**Calculated degree of spin polarisation near the Fermi level and Fermi velocity of crystals of three elements**

The table lists the calculated degree of spin polarisation near the Fermi level and Fermi velocity of 14 crystals of three elements, obtained with PBEsol in the unnamed code.

| crystal | degree of spin polarisation (%) | mean Fermi velocity (×10⁵ m/s) |
|---|---|---|
| GaFe2Co (F-43m) | 34 | 2.5 |
| MnRhSb (half-Heusler) | 23 | 4.3 |
| CrNiSe2 (P-3m1) | 53 | 3.3 |
| NdSmZn2 (Heusler) | 85 | 0.9 |
| CoPt2Rh (C2/m) | 14 | 3.0 |
| AlFeCo2 (Heusler) | 55 | 6.0 |
| Cu2PtRh (P4/mmm) | 26 | 2.6 |
| KErH2 (P-3m1) | 64 | 0.9 |
| DyPtBi (half-Heusler) | 94 | 0.5 |
| MnFeCo (P3m1) | 2 | 2.9 |
| CoCuAg2 (Heusler) | 80 | 1.8 |
| Fe2CoSn (F-43m) | 16 | 3.4 |
| VPbO2 (R-3m) | 90 | 2.1 |
| AlRuN2 (P-4m2) | 58 | 2.5 |

The crystals with a higher Fermi velocity mostly have a lower degree of spin polarisation near the Fermi level. AlFeCo2 runs against this tendency: its Fermi velocity is higher than that of MnFeCo (6.0 ×10⁵ m/s vs. 2.9 ×10⁵ m/s), but its degree of spin polarisation near the Fermi level is higher (55 % vs. 2 %). Crystals that contain rhodium (3 in the table) average 21 % in degree of spin polarisation near the Fermi level, the others 57 %. Among these crystals, DyPtBi has the highest degree of spin polarisation near the Fermi level, at 94 %, and MnFeCo the lowest degree of spin polarisation near the Fermi level, at 2 %.